For this exercise we calculated the maximum zone-centre phonon frequency without LO shift, formation energy and volume per atom of 18 crystals that contain aluminium with MACE-MPA-0, using MACE, and collected the results in the table.

| crystal | max. phonon at Γ, no LO shift (cm⁻¹) | formation energy (eV/atom) | volume per atom (Å³) |
|---|---|---|---|
| AlGaIn4As6 (Cm) | 314 | -0.284 | 27.6 |
| NaAlHg2As2 (Ibam) | 310 | -0.165 | 26.0 |
| Al4Sb2AsP (R3m) | 386 | -0.303 | 25.5 |
| Zr2AlBiTe2 (P-4m2) | 233 | -0.625 | 23.9 |
| Ga3AlAs4 (P3m1) | 332 | -0.386 | 23.7 |
| AlGaTlP3 (P3m1) | 423 | -0.250 | 22.9 |
| Hf4ZnAl6Ag (C2/m) | 416 | -0.397 | 17.4 |
| Al4CdCo (Pmma) | 375 | -0.182 | 16.5 |
| TiAl2Mo (Pmmm) | 344 | -0.321 | 15.5 |
| Al4Rh (I4/m) | 332 | -0.415 | 14.9 |
| HfMn4Al8 (I4/mmm) | 366 | -0.351 | 14.4 |
| ZrAlN (P31m) | 387 | -0.813 | 13.4 |
| TiAlMoC (P6_3mc) | 598 | -0.524 | 13.4 |
| La2LuAlO6 (P4/mmm) | 764 | -3.368 | 13.1 |
| Al2NiCuRu (I4mm) | 334 | -0.292 | 13.0 |
| TaAlSn2O6 (P4/mmm) | 648 | -2.262 | 12.4 |
| YAl3N4 (R-3m) | 733 | -1.168 | 10.0 |
| Ti4AlN5 (C2/m) | 646 | -1.617 | 9.4 |

No crystal in the table exceeds NaAlHg2As2 in formation energy (-0.165 eV/atom), and none falls below La2LuAlO6 (-3.368 eV/atom). Crystals with a higher formation energy mostly have a larger volume per atom as well, although this is a tendency rather than a strict rule. Compare Al2NiCuRu with Zr2AlBiTe2. Although Al2NiCuRu has the higher formation energy of the two (-0.292 eV/atom against -0.625 eV/atom), its volume per atom of 13.0 Å³ is smaller than the 23.9 Å³ of Zr2AlBiTe2.